### Effective electron mass, volume per atom, band gap and effective hole mass of crystals that contain cadmium

The entries in the table are the effective electron mass, volume per atom, band gap and effective hole mass of 11 crystals that contain cadmium, computed with r2SCAN in VASP.

| crystal | structure | electron mass (mₑ) | volume per atom (Å³) | band gap (eV) | hole mass (mₑ) |
|---|---|---|---|---|---|
| Zn2Cd2HgTe5 | Cm | 0.08 | 32.5 | 0.9 | 0.192 |
| ZnCd2Te3 | Pm | 0.10 | 32.9 | 1.2 | 0.241 |
| ZnCd4Se5 | I-4m2 | 0.10 | 27.6 | 1.1 | 0.242 |
| Cd2Pb3TeSe4 | Cm | 0.23 | 27.9 | 0.6 | 0.265 |
| Zn6CdTe4Se3 | R3m | 0.12 | 26.9 | 0.6 | 0.338 |
| CdS | P3m1 | 0.15 | 25.5 | 1.5 | 0.370 |
| Be3CdSeS3 | Amm2 | 0.39 | 17.8 | 2.0 | 0.493 |
| CdPbS2 | P-4m2 | 0.37 | 30.3 | 1.4 | 0.809 |
| CaBe6CdS8 | P-42m | 0.56 | 17.6 | 3.4 | 0.967 |
| MgZn2CdSi2O8 | C2/m | 0.33 | 10.2 | 3.0 | 1.123 |
| CdSiO3 | R32 | 0.29 | 10.2 | 2.4 | 1.300 |

On the whole, the volume per atom is smaller where the effective hole mass is larger. CdPbS2 and Zn6CdTe4Se3 show that the rule can fail. The effective hole mass is larger for CdPbS2 (0.809 mₑ) than for Zn6CdTe4Se3 (0.338 mₑ), whereas the volume per atom is larger for CdPbS2 (30.3 Å³) than for Zn6CdTe4Se3 (26.9 Å³). Averaged over the 4 crystals that contain tellurium, the volume per atom is 30.0 Å³. For the remaining crystals the mean is 19.9 Å³.